# Crystals of space group I4_1/amd, maximum zone-centre phonon frequency without LO shift, elastic constant C33, elastic constant C12 and density of states near the Fermi level

The table below holds the maximum zone-centre phonon frequency without LO shift, elastic constant C33, elastic constant C12 and density of states near the Fermi level for 10 crystals of space group I4_1/amd. All values are computed with PBEsol in VASP.

\begin{tabular}{lrrrr}
\hline
crystal & max. phonon at Γ, no LO shift (cm⁻¹) & C33 (GPa) & C12 (GPa) & DOS within 0.2 eV of the Fermi level (states/eV per atom) \\
\hline
WB & 647.82 & 608 & 246.97 & 0.306 \\
MoB & 672.43 & 588 & 208.22 & 0.333 \\
LiTiO2 & 516.34 & 309 & 97.91 & 0.295 \\
NbAl & 338.65 & 253 & 162.90 & 0.544 \\
TiAl & 347.97 & 234 & 146.39 & 0.559 \\
CaSi2 & 470.66 & 185 & 51.49 & 0.262 \\
SrSi2 & 435.55 & 168 & 41.63 & 0.273 \\
AgSn & 131.81 & 96 & 74.72 & 0.359 \\
Ge2Sn & 241.87 & 89 & 24.80 & 0.085 \\
LiAg & 370.04 & 82 & 42.87 & 0.318 \\
\hline
\end{tabular}

Of all the crystals here, MoB has the highest maximum zone-centre phonon frequency without LO shift (672.43 cm⁻¹) and AgSn the lowest maximum zone-centre phonon frequency without LO shift (131.81 cm⁻¹). Crystals with a higher maximum zone-centre phonon frequency without LO shift mostly have a higher elastic constant C33 as well. This does not hold for SrSi2 and NbAl: SrSi2 has the higher maximum zone-centre phonon frequency without LO shift of the two, 435.55 cm⁻¹ against 338.65 cm⁻¹, and still the lower elastic constant C33, 168 GPa against 253 GPa.